The table lists volume per atom and lattice parameter c for 8 crystals of space group P4mm that contain germanium, all calculated with PBE in SIESTA 5.4.2.

```
crystal   volume per atom (Å³)  c (Å)
Ge3Sb5                  28.121  6.484
YPd3Ge                  18.764  5.674
Pd2SiGe                 15.396  5.189
Pt2SiGe                 15.783  5.093
NiIrSiGe                13.669  5.080
NiPdSiGe                14.001  5.077
NiPtSiGe                14.192  5.069
CoNiSiGe                12.294  4.861
```

In most cases, the lattice parameter c is larger where the volume per atom is larger. Compare NiPtSiGe with NiIrSiGe: NiPtSiGe has the larger volume per atom, 14.192 Å³ against 13.669 Å³, and still its lattice parameter c (5.069 Å) is smaller than that of NiIrSiGe (5.080 Å). For the 4 crystals that contain nickel, the mean volume per atom comes to 13.539 Å³. The other crystals give a mean of 19.516 Å³.